Films with (11-20) faces and their calculated density of states near the Fermi level, maximum atomic spin moment and work function

For each of 6 films with (11-20) faces, the workflow calculated the density of states near the Fermi level, maximum atomic spin moment and work function with r2SCAN, using VASP 6.6.1. The results are collected in the following table. These calculations start from structures relaxed in a preceding step with PBE.

```
crystal          crystal structure                    film  DOS within 0.2 eV of the Fermi level (states/eV per atom)  max. spin moment of an atom (μB)  work function (eV)
PrHg2(11-20)                P6/mmm                   5.1 Å                                                        1.6                               2.5                3.59
FeNi(11-20)                   R-3m                   7.6 Å                                                        0.9                               3.2                4.18
FeCo(11-20)                WC type                   5.0 Å                                                        0.8                               3.1                4.22
FePd(11-20)                   R-3m                   5.4 Å                                                        0.7                               3.2                4.28
AlCoAg(11-20)                 P3m1                   5.6 Å                                                        0.4                               1.8                4.15
Ti5Se2S3(11-20)                  –  8 Å, Se at the surface                                                        0.3                               1.2                3.89
```

Across the table, crystals with a larger work function mostly have a larger maximum atomic spin moment as well, although the link is not strict. Not every pair fits the tendency. The work function of FeCo(11-20) (4.22 eV) is larger than that of FeNi(11-20) (4.18 eV), but the maximum atomic spin moment of FeCo(11-20), 3.1 μB, is smaller than the 3.2 μB found for FeNi(11-20). Averaged over the 3 crystals that contain iron, the maximum atomic spin moment is 3.2 μB. For the rest of the table the mean is 1.8 μB.